Listed here are minimum direct gap and electron affinity for 14 films that contain carbon. The values were obtained from calculations with LDA in SIESTA. The crystal structures had been relaxed beforehand with PBE.

```
crystal,crystal structure,film,minimum direct gap (eV),electron affinity (eV)
CaCN2(11-20),R-3m,7.4 Å,3.46,1.510
GePb3C2(11-20),P3m1,4.0 Å,0.57,4.333
HfC(110),zinc blende,3.6 Å,0.76,3.017
HfSiC2(11-20),P6_3mc,8.3 Å,1.09,2.877
Si3Ge2C(100),Imm2,3.6 Å,1.25,4.303
Si3C(11-20),R3m,3.4 Å,1.03,4.297
Si3GeC2(100),C2,10.2 Å,0.20,4.775
Al4C3(11-20),R-3m,8.4 Å,1.15,3.970
SiC(10-10),P6_3mc,"10.7 Å, H-capped",2.52,2.593
MgCO3(110),Pnma,9.4 Å,3.59,3.053
Si2Ge2SnC(010),Cm,3.7 Å,0.94,4.229
KCaCO3F(11-20),P-6m2,7.7 Å,3.98,1.813
ZrCdSeC(11-20),P3m1,4.0 Å,1.18,3.007
Si2Ge5C3(11-20),R3m,6.9 Å,0.25,4.543
```

Of the listed crystals, KCaCO3F(11-20) has the largest minimum direct gap, at 3.98 eV, and Si3GeC2(100) the smallest, at 0.20 eV. In general, the electron affinity is smaller where the minimum direct gap is larger. An exception is seen for Si3Ge2C(100) and HfC(110): Si3Ge2C(100) has the larger minimum direct gap of the two (1.25 eV against 0.76 eV), yet its electron affinity is larger (4.303 eV against 3.017 eV).